Debye temperature, Poisson's ratio and formation energy of crystals that contain titanium

The table lists the Debye temperature, Poisson's ratio and formation energy of 7 crystals that contain titanium, calculated with PET-OMAD-S in UPET 0.3.1. The mean atomic mass follows from the chemical formula alone.

| crystal | structure | mean atomic mass (u) | elastic Debye temperature (K) | Poisson's ratio | formation energy (eV/atom) |
|---|---|---|---|---|---|
| TiRuMo2C2 | Imm2 | 60.81 | 527 | 0.29 | -0.196 |
| Ti4Ge3C | Pm | 52.67 | 352 | 0.34 | -0.264 |
| Ti7TaSi8 | Pmmm | 46.29 | 422 | 0.34 | -0.580 |
| TiNb3C4 | Pm-3m | 46.83 | 686 | 0.26 | -0.728 |
| Ti2MoCN2 | Imm2 | 38.62 | 747 | 0.26 | -1.210 |
| Hf3Ti2NbN6 | C2/m | 67.35 | 566 | 0.27 | -1.809 |
| ZrHf2Ti2N5 | C2/m | 61.40 | 590 | 0.26 | -1.925 |

The highest Debye temperature in the table belongs to Ti2MoCN2, at 747 K, and the lowest to Ti4Ge3C, at 352 K. In general, the Poisson's ratio is lower where the Debye temperature is higher. Averaged over the 3 crystals that contain nitrogen, the Debye temperature is 634 K. The remaining crystals average 497 K.